Effective hole mass and band gap of crystals that contain bromine

Below are the effective hole mass and band gap of 8 crystals that contain bromine, all calculated in GPAW at the r2SCAN level. All structures had been relaxed with PBE+D3(BJ) first.

| crystal | structure | hole mass (mₑ) | band gap (eV) |
|---|---|---|---|
| LiAlBr4 | Cmmm | 1.10 | 3.0 |
| Al2Se2BrCl | Pmm2 | 0.47 | 1.6 |
| Mg2IBr3 | P3m1 | 0.60 | 3.8 |
| LiScBr4 | Cmmm | 1.28 | 2.4 |
| LiInBr4 | Cmmm | 1.19 | 2.0 |
| LiGaBr4 | Cmmm | 1.10 | 1.5 |
| BiBrO | P4/nmm | 0.97 | 2.5 |
| CdHgBr4 | P-4m2 | 0.81 | 2.2 |

The largest effective hole mass belongs to LiScBr4 (1.28 mₑ), the smallest to Al2Se2BrCl (0.47 mₑ). These data show no clear trend of effective hole mass with band gap. The 4 crystals that contain lithium average 1.17 mₑ in effective hole mass, the others 0.71 mₑ.